This table lists the defect formation energy and density of states near the Fermi level of 10 carbon interstitials. All values were calculated with PBE in Quantum ESPRESSO.

| crystal | crystal structure | defect | defect formation energy (eV) | DOS within 0.4 eV of the Fermi level (states/eV per atom) |
|---|---|---|---|---|
| Nb2AlC | P6_3/mmc | C interstitial, −0.75% biaxial strain in the (0001) plane, cell of 33 atoms | 1.069 | 0.377 |
| AlCu | R-3m | C interstitial, cell of 33 atoms | 1.859 | 0.322 |
| ScTaC2 | R-3m | C interstitial, cell of 29 atoms | 3.442 | 0.199 |
| PtIrSi2 | P2_1/m | C interstitial, cell of 33 atoms | 3.607 | 0.196 |
| IrO2 | rutile | C interstitial, cell of 25 atoms | 3.814 | 0.492 |
| HfWN2 | P-6m2 | C interstitial, cell of 37 atoms | 3.946 | 0.218 |
| AgPb | CsCl type | C interstitial, cell of 33 atoms | 3.991 | 0.410 |
| ZrHf2C2N | P3m1 | C interstitial, +2.4% biaxial strain in the (0001) plane, cell of 25 atoms | 4.090 | 0.229 |
| Zr4HfCN4 | Cm | C interstitial, cell of 31 atoms | 4.361 | 0.275 |
| Ti2CN | R-3m | C interstitial, cell of 29 atoms | 5.486 | 0.318 |

The C interstitial in IrO2 has the highest density of states near the Fermi level in the table, at 0.492 states/eV per atom. The C interstitial in PtIrSi2 has the lowest density of states near the Fermi level, at 0.196 states/eV per atom. There is no clear link between the defect formation energy and the density of states near the Fermi level here. Each defect is neutral. Its energy is counted for atoms exchanged with the pure elements.